The table lists the density, bulk modulus and transverse speed of sound of 12 crystals that contain tellurium, as calculated with SevenNet-l3i5 in SevenNet 0.13.0.

```
crystal       structure  density (g/cm³)  bulk modulus (GPa)  transverse speed of sound (km/s)
CdHg4Te5          I-4m2              7.0               33.63                               1.3
GaBiTeO6           P312              7.0              126.83                               2.8
SnTe2             Fd-3m              5.8               17.06                               1.0
Sc2Ge3Te3Se3       C2/m              5.5               43.85                               2.1
Ge5Te3SeS            Cm              5.4               27.17                               1.5
ZnTe           wurtzite              5.4               44.03                               1.8
ZnCd3Te2SeS          Pm              5.3               42.80                               1.7
MnCdTe2             R3m              5.1               37.96                               1.5
LiAlTe2            R-3m              4.8               36.38                               1.9
Cd6TeS5            P3m1              4.8               49.45                               1.7
Mg2TeS           P4/mmm              3.9               55.22                               2.8
Mg5TeS4            I4/m              3.2               65.63                               3.4
```

A tendency is seen for the bulk modulus to be higher in crystals whose transverse speed of sound is higher. An exception is LiAlTe2: its transverse speed of sound is higher than that of Cd6TeS5 (1.9 km/s against 1.7 km/s), yet its bulk modulus is lower (36.38 GPa against 49.45 GPa). The bulk modulus ranges from 17.06 GPa for SnTe2 to 126.83 GPa for GaBiTeO6.